We report here the distance to the site's neighbours and density of states near the Fermi level of 11 point defects in crystals that contain titanium. Each value comes from a PBEsol calculation run in VASP.

```
crystal    crystal structure                      defect  mean distance to neighbours (Å)  DOS within 0.4 eV of the Fermi level (states/eV per atom)
TiTaC2                  R-3m                     7.14% S                            2.380                                                      0.309
TiIrO4               P-42_1m  Cr-doped, cell of 24 atoms                            1.903                                                      0.396
TiVO4                   Cmmm                    12.5% Cl                            2.373                                                      0.453
Ti5CN4                  R-3m                      20% Zr                            2.232                                                      0.358
HfTiN2                P4/mmm                    12.5% Zr                            2.248                                                      0.373
Hf2Ti2C3N                R3m                     8.33% B                            2.255                                                      0.198
TiNb7N8                 Pmm2                    7.14% Ta                            2.181                                                      0.273
Ti3PtSi4                  Pm                    12.5% Al                            2.655                                                      0.578
Hf2Ti3N5              I4/mmm                       10% O                            2.164                                                      0.385
TiNbC2                  R-3m  Ta-doped, cell of 28 atoms                            2.198                                                      0.308
TiSnSe4                    –               25% In, sheet                            2.737                                                      0.339
```

In this table, the distance to the site's neighbours and the density of states near the Fermi level show no clear relation to each other. A similar distance to the site's neighbours does not imply a similar density of states near the Fermi level here. For Ti5CN4 with 20% Zr the distance to the site's neighbours is 2.232 Å and the density of states near the Fermi level 0.358 states/eV per atom, for Hf2Ti2C3N with 8.33% B the distance to the site's neighbours is 2.255 Å and the density of states near the Fermi level 0.198 states/eV per atom.